Point defects in crystals that contain germanium: maximum gap near the Fermi level, change in volume per atom and distance to the site's neighbours

Here you will find 10 point defects in crystals that contain germanium with their maximum gap near the Fermi level, change in volume per atom and distance to the site's neighbours, each value calculated using PBE as implemented in the unnamed code.

```
crystal,crystal structure,defect,max. gap near the Fermi level (eV),change in volume (%),mean distance to neighbours (Å)
Si3Ge5,P3m1,"As-doped, cell of 72 atoms",0.215,0.33,2.5015
Si9Ge5,R3m,3.7% Sb,0.405,1.40,2.6324
SiGe,zinc blende,"Sb-doped, cell of 32 atoms",0.523,1.28,2.6018
Ge3N4,Fd-3m,"S-doped, cell of 28 atoms",0.529,5.23,2.3389
Si5Ge3,P-43m,"As-doped, cell of 64 atoms",0.565,0.02,2.4555
Si5GeC4,I-4,"Sn-doped, cell of 40 atoms",0.935,2.34,2.1823
Y2Ge2O7,Fd-3m,"Bi-doped, cell of 44 atoms",1.388,3.70,2.1987
Ge2SiN4,Pm,16.7% Sb,1.542,3.09,2.0849
Si3GeO8,P2/m,"N-doped, cell of 48 atoms",2.487,0.43,1.8265
Si2GeO6,C2,2.78% N,2.822,0.40,1.7797
```

Within this table, the distance to the site's neighbours and the change in volume per atom look unrelated. Of all entries, S-doped Ge3N4 has the largest change in volume per atom (5.23 %) and As-doped Si5Ge3 has the smallest change in volume per atom (0.02 %).